### Calculated minimum direct gap and mean nearest-neighbour distance of films with (010) faces that contain selenium

The following values of minimum direct gap and mean nearest-neighbour distance were computed for 12 films with (010) faces that contain selenium. All calculations were performed with PBE in VASP 6.6.1.

| crystal | crystal structure | film | minimum direct gap (eV) | mean nearest-neighbour distance (Å) |
|---|---|---|---|---|
| Zn6Se5S(010) | Cm | 18.1 Å | 1.57 | 2.4152 |
| CsRbAu2Se2(010) | – | 11 Å, Rb at the surface | 1.53 | 2.8161 |
| TlAgSe(010) | Pnma | 9.4 Å | 1.28 | 2.7762 |
| Zn2CdSe3(010) | Imm2 | 18.7 Å | 1.19 | 2.4946 |
| Pb6SeS5(010) | C2/m | 12.8 Å | 1.15 | 2.7880 |
| Sb2Te2Se(010) | Cm | 8.4 Å | 1.03 | 2.7321 |
| CuAgGeSe3(010) | Cm | 4.1 Å | 0.93 | 2.3758 |
| Zn2Hg3Te4Se(010) | Cm | 9.0 Å | 0.88 | 2.6416 |
| SnPb2SeS2(010) | Cm | 6.4 Å | 0.87 | 2.6622 |
| Pb5Se4S(010) | Immm | 9.3 Å | 0.82 | 2.9918 |
| Sc2GeTe3Se(010) | Imm2 | 8.8 Å | 0.79 | 2.7238 |
| InCuSeS(010) | Cc | 12.2 Å | 0.49 | 2.3731 |

The minimum direct gap and the mean nearest-neighbour distance appear to vary independently of each other in this set. Of the crystals listed, Zn6Se5S(010) has the largest minimum direct gap (1.57 eV), while InCuSeS(010) has the smallest minimum direct gap (0.49 eV).